Defect formation energy and gap between filled and empty levels calculated for point defects in crystals that contain oxygen

The table below gives defect formation energy and gap between filled and empty levels for 9 point defects in crystals that contain oxygen. All values were obtained from PBE calculations carried out in Quantum ESPRESSO 7.5.

<table>
<tr><th>crystal</th><th>crystal structure</th><th>defect</th><th>defect formation energy (eV)</th><th>gap between filled and empty levels (eV)</th></tr>
<tr><td>TiSi3O8</td><td>C2/m</td><td>H interstitial, cell of 37 atoms</td><td>0.94</td><td>0.0</td></tr>
<tr><td>BaSnO3</td><td>Cmmm</td><td>O vacancy (site 1 of 2), −1.2% biaxial strain in the (110) plane, cell of 29 atoms</td><td>3.70</td><td>0.3</td></tr>
<tr><td>Zr3HfO8</td><td>I-42m</td><td>H interstitial, cell of 25 atoms</td><td>2.67</td><td>0.0</td></tr>
<tr><td>Hf3TiO8</td><td>C222</td><td>O vacancy (site 1 of 3), cell of 35 atoms</td><td>6.03</td><td>0.5</td></tr>
<tr><td>ZnBeO2</td><td>I-42d</td><td>Zn vacancy, cell of 31 atoms</td><td>4.67</td><td>0.3</td></tr>
<tr><td>Ba2Sr2RuMoO8</td><td>Amm2</td><td>Ba-on-Sr antisite (site 2 of 2), cell of 28 atoms</td><td>0.26</td><td>0.2</td></tr>
<tr><td>AlGaIn2O6</td><td>R3</td><td>O vacancy (site 1 of 2), cell of 39 atoms</td><td>4.34</td><td>1.4</td></tr>
<tr><td>ZnCdO2</td><td>P3m1</td><td>Cd vacancy, cell of 35 atoms</td><td>4.51</td><td>0.0</td></tr>
<tr><td>Li4TiO4</td><td>Cmcm</td><td>O vacancy (site 2 of 2), cell of 35 atoms</td><td>6.21</td><td>1.6</td></tr>
</table>

Crystals with a larger gap between filled and empty levels tend to have a higher defect formation energy as well, although the trend is not strict. Compared with the Cd vacancy in ZnCdO2, the O vacancy in BaSnO3 has a larger gap between filled and empty levels (0.3 eV versus 0.0 eV) but a defect formation energy that is lower (3.70 eV versus 4.51 eV), contrary to the general tendency. The values of the defect formation energy span a range between the Ba-on-Sr antisite in Ba2Sr2RuMoO8, at 0.26 eV, and the O vacancy in Li4TiO4, at 6.21 eV. Defect energies are for neutral defects, with atoms exchanged with the pure elements.